## Crystals that contain selenium: mean nearest-neighbour distance and density

Below are 8 crystals that contain selenium. The mean nearest-neighbour distance and density shown for them are Stillinger-Weber results from LAMMPS 22 Jul 2025. Keep in mind that the mean atomic mass is not computed. It is fixed by the formula.

<table>
<tr><th>crystal</th><th>structure</th><th>mean nearest-neighbour distance (Å)</th><th>density (g/cm³)</th><th>mean atomic mass (u)</th></tr>
<tr><td>Zn10TeSe3S6</td><td>P1</td><td>2.3902</td><td>4.6</td><td>61</td></tr>
<tr><td>Zn4Se3S</td><td>Cm</td><td>2.4066</td><td>5.0</td><td>66</td></tr>
<tr><td>ZnCd2HgSe4</td><td>Pm</td><td>2.5420</td><td>6.3</td><td>101</td></tr>
<tr><td>Zn5Te4Se</td><td>Cm</td><td>2.5696</td><td>5.6</td><td>92</td></tr>
<tr><td>HgCdSe2</td><td>P-4m2</td><td>2.6244</td><td>7.0</td><td>118</td></tr>
<tr><td>Hg4Te2SeS</td><td>Aem2</td><td>2.6306</td><td>8.1</td><td>146</td></tr>
<tr><td>Cd3TeSe2</td><td>I-4m2</td><td>2.6601</td><td>5.8</td><td>104</td></tr>
<tr><td>Hg4Te3Se</td><td>P-43m</td><td>2.7087</td><td>8.1</td><td>158</td></tr>
</table>

In the table, Hg4Te3Se has the largest mean nearest-neighbour distance. That value is 2.7087 Å. At the other end sits Zn10TeSe3S6, with 2.3902 Å. Put the mean nearest-neighbour distance next to the mean atomic mass. Where the mean nearest-neighbour distance is larger, the mean atomic mass is mostly higher as well. Not every pair follows this. For Zn5Te4Se, the mean nearest-neighbour distance is 2.5696 Å, above the 2.5420 Å of ZnCd2HgSe4. But the mean atomic mass of Zn5Te4Se is 92 u, which is lower than the 101 u of ZnCd2HgSe4.